Films with (11-20) faces and their calculated electron affinity, ionisation energy and band gap

Calculations with PBE+D3(BJ) in GPAW supply the electron affinity, ionisation energy and band gap of 7 films with (11-20) faces, and these values make up the table below. The crystal structures used here had previously been relaxed with r2SCAN.

| crystal | crystal structure | film | electron affinity (eV) | ionisation energy (eV) | band gap (eV) |
|---|---|---|---|---|---|
| MgSiO3(11-20) | R3c | 9.7 Å | 2.7 | 6.40 | 3.68 |
| MgSe(11-20) | wurtzite | 10.6 Å | 3.3 | 6.19 | 2.86 |
| MgCdSe2(11-20) | R3m | 4.3 Å | 3.4 | 6.11 | 2.67 |
| Zn2CdSeS2(11-20) | P3m1 | 3.9 Å | 3.6 | 6.00 | 2.43 |
| MgTe(11-20) | wurtzite | 13.8 Å | 3.2 | 5.84 | 2.65 |
| KInS2(11-20) | R-3m | 7.9 Å | 2.8 | 5.20 | 2.45 |
| Si2GeSn(11-20) | R3m | 4.1 Å, H-capped | 2.9 | 4.98 | 2.06 |

In most cases, the crystals whose band gap is larger are also those whose ionisation energy is higher. The tendency does not hold in every case. Compare MgTe(11-20) and Zn2CdSeS2(11-20): the former has the larger band gap (2.65 eV against 2.43 eV), but its ionisation energy is lower (5.84 eV against 6.00 eV). Of the crystals in the table, MgSiO3(11-20) has the largest band gap, at 3.68 eV, and Si2GeSn(11-20) the smallest, at 2.06 eV. The 4 crystals that contain magnesium have a mean band gap of 2.96 eV, the others one of 2.31 eV.